We calculated the mean nearest-neighbour distance and interlayer binding energy of 8 sheets that contain tellurium with rVV10, using the unnamed code, and the results are listed below.

| crystal | form | mean nearest-neighbour distance (Å) | binding energy of the two layers (J/m²) |
|---|---|---|---|
| As2Te2S | parallel, Te over Te | 2.82 | 0.29 |
| GeBi2Te3Se | parallel, Se over Bi | 3.02 | 0.35 |
| SnBiSbTe4 | turned 180°, Te over Te | 3.13 | 0.24 |
| GaGeSbTe4 | parallel, Te over Te | 2.91 | 0.34 |
| WTeSe | turned 180°, Se over W | 2.65 | 0.45 |
| SnSb2Te4 | parallel, Te over Te | 3.11 | 0.25 |
| GePbTeSe2 | turned 180°, Se over Te | 2.81 | 0.47 |
| BiSbTeSe2 | turned 180°, Se over Se | 2.95 | 0.23 |

The mean nearest-neighbour distance ranges from 2.65 Å for WTeSe up to 3.13 Å for SnBiSbTe4. On the whole, a higher interlayer binding energy goes with a smaller mean nearest-neighbour distance in this table. Expect some exceptions. The tendency does not hold for GeBi2Te3Se and As2Te2S. The interlayer binding energy of GeBi2Te3Se is 0.35 J/m² and that of As2Te2S is 0.29 J/m², but the mean nearest-neighbour distance of GeBi2Te3Se (3.02 Å) is larger than that of As2Te2S (2.82 Å). Likewise, SnSb2Te4 and BiSbTeSe2 do not follow the pattern. Although the interlayer binding energy of SnSb2Te4 (0.25 J/m²) is higher than that of BiSbTeSe2 (0.23 J/m²), the mean nearest-neighbour distance of SnSb2Te4 (3.11 Å) is larger than that of BiSbTeSe2 (2.95 Å).